## Results for crystals of space group C2 that contain phosphorus, band gap, effective electron mass and Debye temperature

Below are the band gap, effective electron mass and Debye temperature for 13 crystals of space group C2 that contain phosphorus, calculated with PBEsol as implemented in VASP 6.6.1. Unlike the other columns, the mean atomic mass is simply worked out from the formula. As with any calculation of this kind, it remains open whether all of these crystals can be made, and some of them exist only on paper.

| crystal | band gap (eV) | electron mass (mₑ) | mean atomic mass (u) | elastic Debye temperature (K) |
|---|---|---|---|---|
| BPS2O2 | 2.626 | 0.60 | 23 | 545 |
| Ga3AsP2O12 | 3.719 | 0.59 | 30 | 355 |
| Ga3As2PO12 | 3.372 | 0.49 | 32 | 329 |
| Al6Sb2AsP3 | 0.876 | 0.32 | 48 | 384 |
| Al6Sb2As3P | 0.972 | 0.32 | 55 | 352 |
| Cd4P6ICl | 1.083 | 0.31 | 66 | 269 |
| Cd2AsP3 | 0.603 | 0.28 | 65 | 272 |
| AlAgAs2P2 | 0.896 | 0.24 | 58 | 296 |
| Cd2As3P | 0.392 | 0.23 | 80 | 230 |
| Al2Ga2P3Cl3 | 1.083 | 0.17 | 39 | 370 |
| Mg2Ge2SbAs2P | 0.646 | 0.09 | 62 | 272 |
| Ga2In3P5 | 0.973 | 0.07 | 64 | 340 |
| Cd2Ge2AsP3 | 0.525 | 0.05 | 67 | 312 |

Crystals with a higher Debye temperature tend to have a lower mean atomic mass, though the trend is not strict. This does not hold for Cd2Ge2AsP3 and Mg2Ge2SbAs2P: the Debye temperature of Cd2Ge2AsP3 is higher (312 K compared with 272 K), but its mean atomic mass is higher, 67 u against 62 u. Despite a very similar Debye temperature, 355 K and 352 K, the mean atomic mass of Ga3AsP2O12 (30 u) is clearly different from that of Al6Sb2As3P (55 u).